### Net spin moment per atom and formation energy of crystals of space group F-43m that contain oxygen

Below are 8 crystals of space group F-43m that contain oxygen with their net spin moment per atom and formation energy. Each value was calculated in SIESTA with PBE.

```
crystal,net moment per atom (μB),formation energy (eV/atom)
SrZrTiFeO6,0.4,-2.6365
Al4CdCuO8,0.1,-2.3361
Li5V4O8,0.5,-2.1652
CaNbFePbO6,0.5,-2.1556
YFeNi4O8,0.1,-1.4191
MnFe5O8,0.6,-1.4137
ZnFe5O8,1.0,-1.3415
CdFe5O8,1.0,-1.2523
```

Sorting by net spin moment per atom roughly sorts by formation energy too. Crystals with a larger net spin moment per atom mostly have a higher formation energy. The trend does not hold for Li5V4O8 and YFeNi4O8. Net spin moment per atom: 0.5 μB for Li5V4O8, 0.1 μB for YFeNi4O8. Formation energy: -2.1652 eV/atom for Li5V4O8, -1.4191 eV/atom for YFeNi4O8. So Li5V4O8 has the larger net spin moment per atom, but its formation energy is lower.